We report the elastic constant C44, density, shear modulus and lattice parameter a of 10 crystals of space group P-43m that contain sulfur, calculated at the PET-MAD-S 1.6 level with UPET.

\begin{tabular}{lrrrr}
\hline
crystal & C44 (GPa) & density (g/cm³) & shear modulus (GPa) & a (Å) \\
\hline
Zn4SeS3 & 45.52 & 4.452 & 32.99 & 5.461 \\
Zn3CdS4 & 38.87 & 4.332 & 27.98 & 5.511 \\
NbCu3S4 & 20.24 & 4.112 & 26.85 & 5.499 \\
Cd4SeS3 & 22.11 & 4.951 & 14.49 & 5.940 \\
Y4P2S3 & 6.74 & 3.204 & 12.46 & 6.433 \\
Hg4SeS3 & 19.60 & 7.505 & 12.37 & 6.003 \\
K4SnS4 & 9.15 & 2.448 & 11.13 & 6.492 \\
Cs4SnS4 & 7.98 & 3.744 & 8.94 & 7.016 \\
Cs4SeS4 & 6.53 & 3.607 & 7.61 & 6.980 \\
Li3NbS4 & 1.23 & 1.791 & 3.51 & 6.077 \\
\hline
\end{tabular}

Where the shear modulus is higher, the elastic constant C44 is usually higher too. For Y4P2S3 and K4SnS4, the trend is reversed: 12.46 GPa against 11.13 GPa in shear modulus, but 6.74 GPa against 9.15 GPa in elastic constant C44, so the elastic constant C44 of Y4P2S3 is lower. Replacing one element by its heavier group neighbour lowers elastic constant C44 each time: Zn4SeS3 45.52 GPa, Cd4SeS3 22.11 GPa, Hg4SeS3 19.60 GPa. Elastic constants C44 range from 1.23 GPa for Li3NbS4 to 45.52 GPa for Zn4SeS3.